The numbers below are calculated, not measured: band gap, effective electron mass and effective hole mass for 9 crystals that contain silicon, obtained with GFN1-xTB in tblite 0.8.0. Before these calculations, the structures had been relaxed with a different method, PBE. Keep in mind that the mean atomic mass comes from the formula, not from the calculations.

| crystal | structure | band gap (eV) | electron mass (mₑ) | mean atomic mass (u) | hole mass (mₑ) |
|---|---|---|---|---|---|
| Si9Ge | R3m | 0.4 | 0.3 | 32.54 | 0.29 |
| Si13Ge | R3m | 0.4 | 0.4 | 31.27 | 0.29 |
| ZrSi6C7 | R3m | 0.9 | 4.2 | 24.56 | 1.37 |
| Si6PbC7 | R3m | 1.5 | 0.5 | 32.84 | 1.56 |
| Si7SnC8 | P3m1 | 1.8 | 0.7 | 25.71 | 1.73 |
| Si6SnC7 | I-4m2 | 1.8 | 0.4 | 26.52 | 1.01 |
| Si7GeC8 | P3m1 | 2.2 | 0.5 | 22.83 | 0.96 |
| Si6GeC7 | R3m | 2.2 | 0.5 | 23.23 | 0.92 |
| Si3N4 | P31c | 5.1 | 0.9 | 20.04 | 2.41 |

As a rough rule, crystals with a larger band gap here tend to have a lower mean atomic mass, though not in every case. Compare Si6PbC7 with Si13Ge. Although Si6PbC7 has the larger band gap, 1.5 eV against 0.4 eV, its mean atomic mass of 32.84 u is higher than that of Si13Ge, 31.27 u. Another exception: Si6SnC7 has a larger band gap than ZrSi6C7 (1.8 eV against 0.9 eV), but its mean atomic mass is higher, 26.52 u compared with 24.56 u.